Table of band gap and mean nearest-neighbour distance: crystals that contain cadmium

Calculated with HSE12 in VASP: band gap and mean nearest-neighbour distance of 8 crystals that contain cadmium. The mean atomic mass is not a calculated result. It follows from the formula.

```
crystal              band gap (eV)  mean nearest-neighbour distance (Å)  mean atomic mass (u)
HgCdTe2 (P3m1)                 0.8                                 2.83                142.05
CdAg2GeTe4 (I-42m)             0.9                                 2.68                113.90
CdAg2SnTe4 (I-42m)             0.9                                 2.79                119.66
GaCdAsSe (R3m)                 1.4                                 2.50                 84.01
CdAg2SiTe4 (I-42m)             1.4                                 2.63                108.33
CdTe (wurtzite)                1.9                                 2.83                120.00
Al2GaCd3As3Se3 (Cm)            2.0                                 2.49                 76.88
AlCdAsSe (R3m)                 2.3                                 2.48                 73.32
```

CdAg2SiTe4 2.63 Å, CdAg2GeTe4 2.68 Å, CdAg2SnTe4 2.79 Å. Down the group, the mean nearest-neighbour distance rises at each step. The table shows a tendency: a larger mean nearest-neighbour distance goes mostly with a higher mean atomic mass.